We calculated the minimum direct gaps of 12 crystals that contain tellurium with WC, running the calculations in SIESTA 5.4.2. The table gathers the results. Unlike the other values, the mean atomic mass is simply worked out from the formula of each crystal.

```
crystal                mean atomic mass (u)  minimum direct gap (eV)
Zn4TeSe2S (Pmm2)                      72.39                     0.96
HfRuTe (half-Heusler)                135.72                     0.27
Mg3TeSe2 (P3m1)                       59.74                     1.70
Pb3TeSeS (P3m1)                      143.37                     0.49
Mg2TeSe (R3m)                         63.80                     1.74
MgTe (wurtzite)                       75.95                     2.53
B2TeC (I-42d)                         40.31                     0.23
PbTe (rock salt)                     167.40                     0.73
ZnCd5Te6 (R3)                        116.09                     0.80
Cd3PbTe4 (P-43m)                     131.85                     1.36
Cd3Te2Se (Imm2)                      111.90                     0.54
Ge3TeSeS (Cm)                         76.09                     0.39
```

If you look for a link between mean atomic mass and minimum direct gap here, you will not find a clear one. Even with nearly equal mean atomic mass, at 75.95 u for MgTe and 76.09 u for Ge3TeSeS, the two crystals differ clearly in minimum direct gap, which is 2.53 eV and 0.39 eV.